# Table of effective electron mass and minimum direct gap: crystals that contain tin

The table below lists the effective electron mass and minimum direct gap of 10 crystals that contain tin, calculated at the AM05 level with SIESTA. The geometries used here are those obtained from an earlier relaxation with PBEsol. The mean atomic mass is not a calculated result: it follows directly from the chemical formula.

```
crystal     structure  electron mass (mₑ)  minimum direct gap (eV)  mean atomic mass (u)
Si2SnO6            C2                0.60                    3.540                 30.10
Sr3Zr2SnO9     P4/mmm                0.42                    3.144                 47.20
SnSiO4             P2                0.49                    2.734                 35.13
SnS2            I-42d                0.33                    1.923                 60.94
SrSn2PbO6       I-42m                0.43                    1.830                 62.82
SrSnO3           Imma                0.35                    1.795                 50.87
Cd2SiSnO6          R3                0.21                    1.672                 46.76
SrCaSn2O6       Fm-3m                0.18                    1.192                 46.11
Zn3CdSn2O8         Pm                0.16                    0.745                 48.14
GeSn2N4        P2_1/m                0.13                    0.600                 52.30
```

There is a general tendency for the minimum direct gap to be larger where the effective electron mass is larger. SnSiO4 and Sr3Zr2SnO9 are an exception: the effective electron mass of SnSiO4 is larger (0.49 mₑ against 0.42 mₑ), but its minimum direct gap of 2.734 eV is smaller than that of Sr3Zr2SnO9 (3.144 eV). Whether each of these crystals can actually be prepared is not shown by such calculations, and some of them are purely hypothetical.